Computed degree of spin polarisation near the Fermi level, density of states near the Fermi level and net spin moment per atom of selected crystals that contain niobium

Below are the degree of spin polarisation near the Fermi level, density of states near the Fermi level and net spin moment per atom of 9 crystals that contain niobium. None of these values is measured: each was calculated with MS2, using VASP 6.6.1. Each crystal structure was first relaxed with PBEsol, and the calculations were then performed on the relaxed structures.

```
crystal	structure	degree of spin polarisation (%)	DOS within 0.2 eV of the Fermi level (states/eV per atom)	net moment per atom (μB)
Nb2VC	P6_3/mmc	27.6	0.63	0.43
NbVSe4	Cmmm	40.5	0.54	0.27
BaNbMnBi2	I-4m2	56.7	0.49	0.41
BaNbMnAs2	I-4m2	40.7	0.44	0.42
NbCr4C5	R-3m	34.0	0.39	0.69
NbCrWN3	Imm2	20.3	0.35	0.46
TaNbCrN3	Imm2	15.2	0.35	0.43
NbVO4	Cmmm	72.3	0.30	0.32
Ba2NbVO6	P4/mmm	83.2	0.23	0.18
```

On the whole, the degree of spin polarisation near the Fermi level is lower where the net spin moment per atom is larger. Compare NbCr4C5 with TaNbCrN3: NbCr4C5 has the larger net spin moment per atom (0.69 μB against 0.43 μB) but the higher degree of spin polarisation near the Fermi level (34.0 % against 15.2 %). BaNbMnBi2 likewise does not follow the trend when set against NbVSe4. Its net spin moment per atom is larger (0.41 μB versus 0.27 μB), whereas its degree of spin polarisation near the Fermi level is higher (56.7 % versus 40.5 %). Of the crystals in the table, NbCr4C5 has the largest net spin moment per atom (0.69 μB) and Ba2NbVO6 the smallest net spin moment per atom (0.18 μB).